The 12 films that contain zinc in the table were treated with HSE06@PBE in GPAW, and their electron affinity, band gap and ionisation energy are given as calculated. The calculations rest on structures relaxed earlier with r2SCAN.

```
crystal          crystal structure    film  electron affinity (eV)  band gap (eV)  ionisation energy (eV)
SrCaZn4P4(010)                C2/m   4.0 Å                    2.45          2.336                    4.78
Zn2BeTeS2(010)                Imm2   7.8 Å                    2.94          2.433                    5.37
MgZnO2(11-20)                P-6m2   5.2 Å                    3.21          2.977                    6.19
ZnPbS2(11-20)                  R3m   7.8 Å                    3.23          2.471                    5.70
Zn3SeS2(010)                  Imm2   5.8 Å                    3.34          3.094                    6.44
Zn3Te2Se(11-20)               P3m1   6.4 Å                    3.40          2.524                    5.92
Zn5HgTe6(010)                   Cm  19.5 Å                    3.61          1.877                    5.49
Zn2CdS3(110)                Cmc2_1  17.5 Å                    3.71          3.053                    6.76
ZnCdHgTe3(010)                Imm2   9.0 Å                    3.71          1.793                    5.51
Zn3SO2(110)                 Cmc2_1   5.1 Å                    3.98          3.395                    7.38
ZnCdSe2(11-20)                P3m1  12.4 Å                    4.01          2.267                    6.28
ZnO(10-10)                wurtzite   8.4 Å                    4.57          2.668                    7.24
```

At the top of the band gap scale stands Zn3SO2(110) with 3.395 eV, at the bottom ZnCdHgTe3(010) with 1.793 eV. Crystals with a higher ionisation energy tend to have a larger band gap as well.

One departure from this trend concerns ZnCdHgTe3(010) and SrCaZn4P4(010). Although the ionisation energy of ZnCdHgTe3(010) is higher (5.51 eV versus 4.78 eV), its band gap is smaller (1.793 eV versus 2.336 eV). Another counterexample concerns ZnCdSe2(11-20) and ZnPbS2(11-20). Although ZnCdSe2(11-20) has the higher ionisation energy of the two (6.28 eV versus 5.70 eV), its band gap is smaller (2.267 eV versus 2.471 eV). Averaged over the 4 crystals that contain tellurium, the band gap is 2.157 eV, against 2.783 eV for the rest.